The rows hold 11 crystals of the Cu3Au type. Their density and lattice parameter a are calculated values, obtained with PBE+D3(BJ) in VASP.

```
crystal,density (g/cm³),a (Å)
ZnGe3,6.60,4.146
In3Se,6.75,4.704
TiPt3,17.69,3.902
Sn3O,7.33,4.385
Ag3Au,12.78,4.075
InSb3,7.53,4.731
S3O,3.64,3.712
AlNi3,7.71,3.524
YPt3,16.60,4.070
Sn3Te,7.21,4.812
SrBi3,9.52,4.995
```

The lattice parameter a ranges from 3.524 Å for AlNi3 to 4.995 Å for SrBi3. Across these rows, lattice parameter a and density vary without a clear pattern.